This table gives elastic constant C12, mean nearest-neighbour distance and Young's modulus for 9 crystals of space group I-4m2. The values are not measured. They were calculated with PET-OMat-S, using UPET.

\begin{tabular}{lrrr}
\hline
crystal & C12 (GPa) & mean nearest-neighbour distance (Å) & Young's modulus (GPa) \\
\hline
CaMnFeP2 & 57.73 & 2.384 & 178.53 \\
CeFeRuP2 & 111.28 & 2.458 & 205.06 \\
Zn4CdSe3S2 & 26.79 & 2.444 & 67.34 \\
Ti2V2CN & 123.63 & 1.998 & 180.90 \\
Al2In3P5 & 28.01 & 2.483 & 94.21 \\
Ta4CN2 & 112.40 & 2.188 & 463.50 \\
CdCo4O5 & 76.72 & 2.023 & 75.07 \\
CdCu2O3 & 106.55 & 2.019 & 76.21 \\
Ga2TlAs3 & 23.98 & 2.547 & 70.96 \\
\hline
\end{tabular}

When the crystals are compared by mean nearest-neighbour distance, those with a larger mean nearest-neighbour distance mostly have a lower elastic constant C12. The tendency does not hold for CeFeRuP2 and CaMnFeP2. For CeFeRuP2, the mean nearest-neighbour distance is 2.458 Å and the elastic constant C12 is 111.28 GPa. For CaMnFeP2, they are 2.384 Å and 57.73 GPa. So CeFeRuP2 has the larger mean nearest-neighbour distance but the higher elastic constant C12.

This type of calculation does not establish that all of these crystals can be made, and some of them have never existed outside calculations.